## Outward shift of the neighbours, maximum atomic spin moment and maximum shift of a host atom across a set of point defects in crystals that contain molybdenum

Here are 7 point defects in crystals that contain molybdenum with their outward shift of the neighbours, maximum atomic spin moment and maximum shift of a host atom. Every value comes from a rev-vdW-DF2 calculation in VASP.

```json
[
  {"crystal": "VMoS4", "crystal structure": "P-6m2", "defect": "Mo vacancy, cell of 23 atoms", "mean outward shift of neighbours (Å)": 0.006, "max. spin moment of an atom (μB)": 0.6, "max. shift of a host atom (Å)": 0.039},
  {"crystal": "W3MoTeSe7", "crystal structure": "P3m1", "defect": "Mo-on-Se antisite (site 5 of 7), cell of 36 atoms", "mean outward shift of neighbours (Å)": -0.161, "max. spin moment of an atom (μB)": 1.4, "max. shift of a host atom (Å)": 0.162},
  {"crystal": "WMo3Te8", "crystal structure": "P-6m2", "defect": "Mo-on-Te antisite (site 3 of 4), cell of 36 atoms", "mean outward shift of neighbours (Å)": -0.171, "max. spin moment of an atom (μB)": 0.0, "max. shift of a host atom (Å)": 0.171},
  {"crystal": "CrMoTe4", "crystal structure": "P-6m2", "defect": "Cr vacancy, cell of 23 atoms", "mean outward shift of neighbours (Å)": 0.019, "max. spin moment of an atom (μB)": 2.1, "max. shift of a host atom (Å)": 0.147},
  {"crystal": "Mo4Te6SeS", "crystal structure": "P3m1", "defect": "Mo vacancy (site 2 of 4), cell of 35 atoms", "mean outward shift of neighbours (Å)": -0.088, "max. spin moment of an atom (μB)": 0.0, "max. shift of a host atom (Å)": 0.110},
  {"crystal": "VMoTe4", "crystal structure": "P-6m2", "defect": "Mo vacancy, cell of 23 atoms", "mean outward shift of neighbours (Å)": -0.066, "max. spin moment of an atom (μB)": 0.8, "max. shift of a host atom (Å)": 0.084},
  {"crystal": "W3MoSe8", "crystal structure": "P-6m2", "defect": "Mo-on-Se antisite (site 2 of 4), cell of 36 atoms", "mean outward shift of neighbours (Å)": -0.151, "max. spin moment of an atom (μB)": 1.4, "max. shift of a host atom (Å)": 0.151}
]
```

Maximum shift of a host atom and outward shift of the neighbours roughly move against each other: where the maximum shift of a host atom is larger, the outward shift of the neighbours is mostly smaller. Take the Cr vacancy in CrMoTe4 and the Mo vacancy in VMoTe4: the maximum shift of a host atom is larger for the Cr vacancy in CrMoTe4 (0.147 Å against 0.084 Å), but the outward shift of the neighbours is larger (0.019 Å against -0.066 Å). The Mo-on-Te antisite in WMo3Te8 has the largest maximum shift of a host atom in the table, 0.171 Å, while the Mo vacancy in VMoS4 has the smallest, 0.039 Å.